This page collects minimum optical phonon frequency and bulk modulus for 14 crystals of three elements. All values come from LDA calculations in Quantum ESPRESSO.

```
crystal      structure  min. optical phonon at Γ (cm⁻¹)  bulk modulus (GPa)
AlRu2W         Heusler                            149.1               293.1
CoPtSi    half-Heusler                            237.8               237.7
PdPtSi    half-Heusler                            187.1               223.1
MgBe2N2          P-3m1                            334.9               204.7
ScInN2            C2/m                            125.5               203.6
ScAlO3             R3c                            244.5               200.8
SiSn3C4          P-43m                            142.4               162.8
Al3AsP2          I-4m2                            103.3                85.1
Al2InAs3         I-4m2                             62.3                70.4
In3AsP2          I-4m2                             53.9                67.6
In2AsP           I-42d                             55.5                65.5
Al2InSb3         I-4m2                             46.0                53.4
SiSe2O6         P2_1/c                             85.2                51.2
LiSbTe2           R-3m                             67.9                38.6
```

Of all crystals in the table, AlRu2W has the highest bulk modulus (293.1 GPa) and LiSbTe2 the lowest (38.6 GPa). The table shows a tendency for bulk modulus and minimum optical phonon frequency to rise together. Compare AlRu2W with MgBe2N2: AlRu2W has the higher bulk modulus, 293.1 GPa against 204.7 GPa, while its minimum optical phonon frequency of 149.1 cm⁻¹ is lower than the 334.9 cm⁻¹ of MgBe2N2. A nearly equal bulk modulus (204.7 GPa for MgBe2N2, 203.6 GPa for ScInN2) does not bring a similar minimum optical phonon frequency here, since the values are 334.9 cm⁻¹ and 125.5 cm⁻¹. Averaging the bulk modulus gives 72.2 GPa over the 4 crystals that contain arsenic and 166.9 GPa over the others.